## Point defects in crystals that contain oxygen and their computed maximum atomic spin moment, gap between filled and empty levels, maximum shift of a host atom and outward shift of the neighbours

These are my PBEsol results from Quantum ESPRESSO for 9 point defects in crystals that contain oxygen, listing the maximum atomic spin moment, gap between filled and empty levels, maximum shift of a host atom and outward shift of the neighbours of each.

| crystal | crystal structure | defect | max. spin moment of an atom (μB) | gap between filled and empty levels (eV) | max. shift of a host atom (Å) | mean outward shift of neighbours (Å) |
|---|---|---|---|---|---|---|
| ScAl2InO6 | R3 | Sc vacancy, cell of 39 atoms | 0.38 | 0.0 | 0.47 | 0.16 |
| Mg2SiGeO6 | R3 | Mg vacancy (site 1 of 2), cell of 39 atoms | 0.24 | 0.0 | 0.13 | 0.08 |
| ZrTi3O8 | Cm | Ti vacancy (site 2 of 3), cell of 35 atoms | 0.55 | 0.0 | 0.58 | 0.14 |
| ScNbO4 | P2/c | Sc-on-Nb antisite, cell of 24 atoms | 0.31 | 0.0 | 0.12 | 0.09 |
| HfO2 | P4_2/mnm | Hf vacancy, cell of 23 atoms | 0.61 | 0.0 | 0.53 | 0.21 |
| CrFeO3 | R-3 | Fe vacancy, cell of 39 atoms | 3.42 | 0.1 | 0.19 | 0.13 |
| ScAlBi2O6 | R3 | Bi vacancy (site 2 of 2), cell of 29 atoms | 0.14 | 0.1 | 0.41 | 0.14 |
| TiGeO4 | Cmmm | Ge vacancy, cell of 23 atoms | 0.83 | 0.1 | 0.49 | 0.20 |
| MnSnO4 | P2/m | O vacancy (3-fold site), cell of 23 atoms | 2.47 | 0.2 | 0.14 | -0.07 |

Of all the entries, the Ti vacancy in ZrTi3O8 comes out with the largest maximum shift of a host atom (0.58 Å), while the smallest maximum shift of a host atom belongs to the Sc-on-Nb antisite in ScNbO4 (0.12 Å). The maximum shift of a host atom and the outward shift of the neighbours follow each other fairly well: a larger maximum shift of a host atom mostly means a larger outward shift of the neighbours, with some exceptions. I'd point to the Ti vacancy in ZrTi3O8 and the Ge vacancy in TiGeO4 as one exception. The maximum shift of a host atom is 0.58 Å for the Ti vacancy in ZrTi3O8 and 0.49 Å for the Ge vacancy in TiGeO4, while the outward shift of the neighbours is 0.14 Å for the Ti vacancy in ZrTi3O8 and 0.20 Å for the Ge vacancy in TiGeO4, so the outward shift of the neighbours of the Ti vacancy in ZrTi3O8 is smaller despite its larger maximum shift of a host atom.